# Calculated degree of spin polarisation near the Fermi level, maximum atomic spin moment and density of states near the Fermi level of crystals of space group P2/m

The table below lists the degree of spin polarisation near the Fermi level, maximum atomic spin moment and density of states near the Fermi level of 15 crystals of space group P2/m, calculated with PBE in GPAW. The crystal structures were relaxed beforehand with another method, PBEsol. The mean atomic mass is not a calculated result. It follows directly from the formula.

| crystal | mean atomic mass (u) | degree of spin polarisation (%) | max. spin moment of an atom (μB) | DOS within 0.2 eV of the Fermi level (states/eV per atom) |
|---|---|---|---|---|
| CoPd2Pt | 116.7 | 58.0 | 2.0 | 1.3 |
| CoNiPd2 | 82.6 | 77.0 | 1.9 | 1.3 |
| CoNi2Cu | 60.0 | 71.8 | 1.7 | 1.3 |
| CoNiPt2 | 126.9 | 67.4 | 1.9 | 1.2 |
| MnFe2Ni3 | 57.1 | 22.1 | 2.5 | 1.0 |
| Fe4Ni5Pt | 71.2 | 46.1 | 2.7 | 0.7 |
| Fe5Ni3Pt2 | 84.5 | 37.9 | 2.7 | 0.6 |
| VBiTe4 | 128.4 | 38.9 | 1.2 | 0.6 |
| TaVTe4 | 123.7 | 12.9 | 1.2 | 0.6 |
| TiCr2MoN4 | 38.0 | 19.8 | 2.2 | 0.5 |
| ZrTi2CrN4 | 36.9 | 3.4 | 1.8 | 0.5 |
| Al5CoCu3 | 42.7 | 14.1 | 0.6 | 0.4 |
| MnReS4 | 61.6 | 15.3 | 0.9 | 0.3 |
| VFeB8 | 19.3 | 28.7 | 0.3 | 0.3 |
| MnFeB8 | 19.7 | 11.1 | 0.5 | 0.2 |

As a rule, the higher the density of states near the Fermi level, the higher the degree of spin polarisation near the Fermi level, though not without exceptions. Not every pair follows this. For TaVTe4 and VFeB8 the density of states near the Fermi level is 0.6 states/eV per atom and 0.3 states/eV per atom, and the degree of spin polarisation near the Fermi level is 12.9 % and 28.7 %, so TaVTe4 has the higher density of states near the Fermi level but the lower degree of spin polarisation near the Fermi level. Take one more pair, MnFe2Ni3 and VBiTe4. The density of states near the Fermi level is 1.0 states/eV per atom for MnFe2Ni3 and 0.6 states/eV per atom for VBiTe4, so MnFe2Ni3 has the higher density of states near the Fermi level. Still, the degree of spin polarisation near the Fermi level of MnFe2Ni3 (22.1 %) is lower than that of VBiTe4 (38.9 %). The 5 crystals that contain cobalt have a mean degree of spin polarisation near the Fermi level of 57.7 %, the others one of 23.6 %.